Below are the formation energy and band gap of 8 crystals that contain calcium, all computed with HSE06 using the unnamed code.

| crystal | formation energy (eV/atom) | band gap (eV) |
|---|---|---|
| CaPb2 (Pnma) | -0.37 | 0.0 |
| Ca2LiRuO6 (I4/m) | -1.75 | 0.0 |
| Ca6SiGeO2 (P4/mmm) | -1.55 | 0.5 |
| Ba2Na4SrCaBi4 (C2/m) | -0.82 | 0.5 |
| Ca4As2O (I4/mmm) | -1.82 | 2.0 |
| BaCaInRuO6 (F-43m) | -1.92 | 2.4 |
| SrCaGe2O6 (Pmma) | -2.26 | 2.4 |
| SrCaO2 (P-3m1) | -2.74 | 4.6 |

On the whole, the formation energy is lower where the band gap is larger. Ba2Na4SrCaBi4 goes against this: its band gap is larger than that of Ca2LiRuO6 (0.5 eV against 0.0 eV), yet its formation energy is higher (-0.82 eV/atom against -1.75 eV/atom).